Using GPAW 26.7.0 with PBE, we calculated the density of states near the Fermi level and work function of 14 films that contain gold. The results are tabulated here. Crystal structures were relaxed beforehand with PBEsol.

```
crystal	crystal structure	film	DOS within 0.2 eV of the Fermi level (states/eV per atom)	work function (eV)
Y3CuAu(100)	–	8 Å, Cu at the surface	1.277	3.33
Y3AuPt(100)	–	8 Å, Pt at the surface	1.067	3.35
Y3AgAu(100)	–	8 Å, Ag at the surface	1.226	3.46
Hf2Au(001)	–	12 Å, Hf at the surface	1.398	4.05
InAu2SnBi2(11-20)	R3m	9.4 Å	0.501	4.09
Ag2Au7(110)	–	13 Å, Ag at the surface	0.273	4.23
Ga2Au(111)	antifluorite	14.1 Å	0.369	4.28
Ag6Au(11-20)	R-3	3.8 Å	0.300	4.38
Cu2Au(110)	–	8 Å, Au at the surface	0.293	4.51
Cu3Au(111)	Cu3Au type	6.4 Å	0.430	4.55
InAu(110)	–	10 Å, Au at the surface	0.333	4.63
AuPd(11-20)	R-3m	8.5 Å	0.945	5.04
Ni2AgAu(110)	–	8 Å, Au at the surface	1.401	5.11
AuO2(001)	I4_1/amd	9.5 Å	1.000	5.73
```

Within this table, work function gives little indication of density of states near the Fermi level. Among the 3 crystals that contain yttrium, the mean density of states near the Fermi level is 1.190 states/eV per atom. For all others it is 0.658 states/eV per atom.